Here are 7 crystals with the rock-salt structure with their band gaps, calculated with G0W0@PBE using VASP 6.6.1. These calculations start from structures that had already been relaxed with r2SCAN. As for the mean atomic mass, that is taken from the formula rather than calculated.

```json
[
  {"crystal": "BaSe", "band gap (eV)": 3.191, "mean atomic mass (u)": 108},
  {"crystal": "CsBr", "band gap (eV)": 6.882, "mean atomic mass (u)": 106},
  {"crystal": "BaS", "band gap (eV)": 3.450, "mean atomic mass (u)": 85},
  {"crystal": "LiI", "band gap (eV)": 6.070, "mean atomic mass (u)": 67},
  {"crystal": "KF", "band gap (eV)": 9.789, "mean atomic mass (u)": 29},
  {"crystal": "NaF", "band gap (eV)": 10.883, "mean atomic mass (u)": 21},
  {"crystal": "LiF", "band gap (eV)": 13.733, "mean atomic mass (u)": 13}
]
```

LiF has the largest band gap in the table, at 13.733 eV, and BaSe the smallest, at 3.191 eV. Crystals with a higher mean atomic mass mostly have a smaller band gap, though not in every case. CsBr and BaS go the other way. The mean atomic mass is 106 u for CsBr and 85 u for BaS, so higher for CsBr, but the band gap of CsBr is larger, 6.882 eV against 3.450 eV. On average, the band gap is 11.468 eV for the 3 crystals that contain fluorine and 4.898 eV for the others. With one element moving down its group, as in LiF 13.733 eV, NaF 10.883 eV, KF 9.789 eV, the band gap falls throughout.